Computed density and mean nearest-neighbour distance of crystals of four elements

This table lists the density and mean nearest-neighbour distance of 8 crystals of four elements, as calculated with PBEsol in VASP.

| crystal | structure | density (g/cm³) | mean nearest-neighbour distance (Å) |
|---|---|---|---|
| CdHg3Te3Se | Pmm2 | 7.40 | 2.7420 |
| BiSbTe2Se2 | Cm | 6.42 | 2.7090 |
| ZnSn2Pb3S6 | P4mm | 6.48 | 2.6420 |
| AlGa5Sb5As | Pmm2 | 5.30 | 2.6075 |
| ScRh6Se2C2 | Pm | 9.18 | 2.1229 |
| Sc4Ga3InN8 | P2/m | 5.85 | 2.1199 |
| TiCr2MoN4 | P2/m | 7.00 | 2.0546 |
| Cr2MoCN2 | Amm2 | 7.71 | 2.0474 |

The highest density in the table belongs to ScRh6Se2C2 (9.18 g/cm³), the lowest to AlGa5Sb5As (5.30 g/cm³). Mean nearest-neighbour distance shows no clear dependence on density here.